## Table of change in volume per atom and distance to the site's neighbours across arsenic-doped crystals

For 6 arsenic-doped crystals we calculated the change in volume per atom and distance to the site's neighbours with rSCAN, using VASP. The results are collected in the table below.

```
crystal   crystal structure                      defect  change in volume (%)  mean distance to neighbours (Å)
Si3Ge5                 P3m1  As-doped, cell of 32 atoms                  0.42                           2.4743
CdSe               wurtzite  As-doped, cell of 36 atoms                 −0.10                           2.5966
PdSe2                  Pa-3  As-doped, cell of 24 atoms                 −0.57                           2.5139
Si2Ge5Sn               P3m1  As-doped, cell of 32 atoms                 −1.05                           2.5151
Si5Ge3                  R3m  As-doped, cell of 32 atoms                  0.26                           2.4522
Mg3P2                  Ia-3  As-doped, cell of 40 atoms                  0.55                           2.6283
```

In this table, distance to the site's neighbours and change in volume per atom show no clear relation to each other. The change in volume per atom spans a range from −1.05 % for As-doped Si2Ge5Sn up to 0.55 % for As-doped Mg3P2.